The table lists basal-plane Drude plasma energy, c-axis product of resistivity and mean free path and basal-plane phonon-limited resistivity at 300 K for 17 crystals that contain tantalum. All values were calculated with r2SCAN in the unnamed code.

```
crystal,structure,basal-plane Drude plasma energy (eV),c-axis product of resistivity and mean free path (×10⁻¹⁶ Ω m²),basal-plane phonon-limited resistivity at 300 K (μΩ cm)
TaVN2,P-6m2,2.589,19.460,28.4
HfTaCN,P3m1,2.975,14.283,38.5
TaP,NiAs type,3.540,19.394,35.9
TaWMoAs3,R3,3.773,9.010,30.2
ZrTaV2Ge2,P4mm,3.853,37.022,21.2
TiTaN,P4/nmm,4.087,26.958,27.1
Ta2V2CN,P3m1,4.131,12.103,26.1
TaWMoP3,R3,4.231,8.414,21.9
TaNb2CN2,P3m1,4.527,59.352,16.4
Ta3NbN2,P3m1,5.570,8.032,22.9
ZrTaC2,R-3m,6.080,9.817,18.5
HfTaC2,R-3m,6.350,9.884,17.3
TiTaC2,P4/mmm,6.423,9.264,15.6
TaW2Mo,P4/mmm,6.757,10.081,4.1
TaMo3,P4/mmm,7.428,7.749,4.6
Ta3Mo2,I4/mmm,7.499,9.470,9.0
Ta3W2,I4/mmm,7.574,9.005,9.0
```

Where the basal-plane phonon-limited resistivity at 300 K is higher, the basal-plane Drude plasma energy is mostly lower. One exception is Ta3W2 against TaW2Mo. Ta3W2 has the higher basal-plane phonon-limited resistivity at 300 K (9.0 μΩ cm against 4.1 μΩ cm), but its basal-plane Drude plasma energy is higher: 7.574 eV against 6.757 eV. Some of these crystals exist only on paper. Calculations of this kind do not show which ones can be made.